Using VASP, I obtained the formation energy and minimum optical phonon frequency of 8 crystals of space group Immm at the PBE level. These calculated values are listed in the table.

| crystal | formation energy (eV/atom) | min. optical phonon at Γ (cm⁻¹) |
|---|---|---|
| Ag2PdO2 | -0.218 | 31 |
| Zr2HfN3 | -1.766 | 133 |
| Y2Sc3N5 | -1.779 | 37 |
| Lu2Sc3N5 | -1.881 | 106 |
| TiSn3O8 | -1.968 | 99 |
| Si3SnO8 | -2.251 | -125 |
| Mg2ZnO3 | -2.256 | 145 |
| Mg4CdO5 | -2.325 | 99 |

At 145 cm⁻¹, the minimum optical phonon frequency of Mg2ZnO3 is the highest in the table. The lowest minimum optical phonon frequency, -125 cm⁻¹, belongs to Si3SnO8. The formation energy and the minimum optical phonon frequency show no consistent relation across these crystals. A similar formation energy does not imply a similar minimum optical phonon frequency here. The formation energy of Si3SnO8 is -2.251 eV/atom and that of Mg2ZnO3 is -2.256 eV/atom, but their minimum optical phonon frequencies are -125 cm⁻¹ and 145 cm⁻¹.

When reading the phonon frequencies in the table, a negative sign should be taken to mean an imaginary frequency. I take such a result to indicate that the structure is not stable as given.